The table covers 18 crystals that contain phosphorus. Their density and maximum zone-centre phonon frequency without LO shift were not measured but calculated, using PET-OMAD-S as implemented in UPET.

```
crystal,structure,density (g/cm³),"max. phonon at Γ, no LO shift (cm⁻¹)"
In6SbP5,Cm,4.994,322
Ga5Bi3P2,Imm2,6.555,328
Ga2BiP,I-42d,6.308,339
SrRu2P2,I4/mmm,6.599,380
Rb3Y2P3,R-3m,2.647,385
AlIn5As2P4,Cm,4.772,392
TaNb2P3,Fdd2,8.193,395
TaNbP2,Pc,8.990,397
AlGa3As3P,Pm,4.623,406
Al3SbAsP,Cm,3.575,410
Al7As3P4,Cm,2.973,423
Zr3Si3P8,P-6,3.842,465
Ti3Mo3P4C2,P-3m1,6.185,567
In2BAsP2,I-4m2,5.033,585
Na3As2PBr2,Fmm2,2.921,631
In2B5P7,R3m,4.043,790
VBi2PO8,I-4,7.145,909
InB2PN2,P3m1,4.928,964
```

TaNbP2 came out with the highest density (8.990 g/cm³), while Rb3Y2P3 had the lowest (2.647 g/cm³). Knowing the maximum zone-centre phonon frequency without LO shift of a crystal here gave no clear indication of its density. Calculations of this kind do not show whether a crystal can be made, and some of the crystals here exist only on paper.